Mean nearest-neighbour distance, work function and band gap of films that contain strontium

The mean nearest-neighbour distance, work function and band gap given here for 11 films that contain strontium are results of PBE calculations carried out with CP2K.

```
crystal	crystal structure	film	mean nearest-neighbour distance (Å)	work function (eV)	band gap (eV)
Sr2LiAg3(110)	–	8 Å, Li at the surface	2.963	2.6	0.000
SrCaCuO3(001)	–	12 Å, Sr at the surface	2.111	2.0	0.000
Sr2ZnAg3(110)	–	8 Å, Zn at the surface	2.922	3.1	0.000
BaSr2Ca(010)	–	13 Å, Ca at the surface	4.036	2.4	0.000
SrFePbO4(001)	–	12 Å, Pb at the surface	2.100	3.5	0.000
BaSr(010)	–	13 Å, Ba at the surface	4.131	2.4	0.000
Sr2FeO4(001)	–	12 Å, Sr at the surface	2.112	2.3	0.000
Sr2AlAg3(110)	–	8 Å, Al at the surface	2.858	3.3	0.000
SrNi2As2(101)	I4/mmm	7.7 Å	2.481	4.4	0.000
SrAlGe(11-20)	P-6m2	6.5 Å	2.775	3.6	0.000
SrYAl4Si4(11-20)	–	8 Å, Y at the surface	2.602	4.0	0.000
```

Sorting by the work function does not bring the mean nearest-neighbour distance into any recognisable order.